### Electron affinity, band gap and ionisation energy of films that contain tin

For 7 films that contain tin, the electron affinity, band gap and ionisation energy were obtained from PBE calculations carried out with VASP, and the results are collected in the following table.

| crystal | crystal structure | film | electron affinity (eV) | band gap (eV) | ionisation energy (eV) |
|---|---|---|---|---|---|
| Si2Sn(110) | Imma | 5.8 Å, H-capped | 3.079 | 2.15 | 5.225 |
| SiGe3Sn2(010) | Cm | 6.4 Å, H-capped | 3.571 | 1.17 | 4.736 |
| Si3Sn(10-10) | P-3m1 | 3.5 Å, H-capped | 3.567 | 1.13 | 4.701 |
| Ge5Sn(100) | C2/m | 12.5 Å, H-capped | 4.111 | 0.15 | 4.264 |
| SnO2(100) | I4/m | 10.8 Å | 6.549 | 0.67 | 7.220 |
| GeSnO4(001) | P2/c | 7.6 Å | 6.502 | 0.82 | 7.327 |
| Sn2SeS(100) | Pmn2_1 | 8.2 Å | 4.101 | 0.94 | 5.043 |

A larger band gap is usually accompanied by a smaller electron affinity in this table. Not every crystal fits. SiGe3Sn2(010) has a larger band gap than Si3Sn(10-10) (1.17 eV against 1.13 eV), but a larger electron affinity (3.571 eV against 3.567 eV).